Crystals of space group P-4m2: volume per atom and density

Here we look at 8 crystals of space group P-4m2. Their volume per atom and density were calculated with PBE in VASP and are given in the table. We list the mean atomic mass for reference. It is worked out from the formula, not from the calculations.

```
crystal     volume per atom (Å³)  density (g/cm³)  mean atomic mass (u)
Ca3Si2N                    22.40              2.4                 31.74
Ga2SiS                     22.31              3.7                 49.90
LiGe2P3                    16.55              4.1                 40.85
MgHgSe2                    28.70              5.5                 95.71
Sc2Ta3O                    17.80             10.1                108.13
LuIn2Au2Si                 21.69             10.5                137.77
W2C3                       10.36             12.9                 80.74
Ta4H3                      12.75             13.5                103.83
```

As a rule of thumb for this table, the volume per atom is smaller in crystals whose density is higher. Not every pair fits. MgHgSe2 has a density of 5.5 g/cm³ and Ga2SiS one of 3.7 g/cm³, so the density of MgHgSe2 is higher, but the volume per atom of MgHgSe2 is larger: 28.70 Å³, compared with 22.31 Å³ for Ga2SiS. It may seem odd that MgHgSe2 is denser than Ga2SiS while taking up more room per atom. The explanation is the mean atomic mass, which is 95.71 u for MgHgSe2 and 49.90 u for Ga2SiS. Because density is this mass divided by the volume per atom, the heavier atoms decide the comparison. The volume per atom spans from 10.36 Å³ for W2C3 to 28.70 Å³ for MgHgSe2.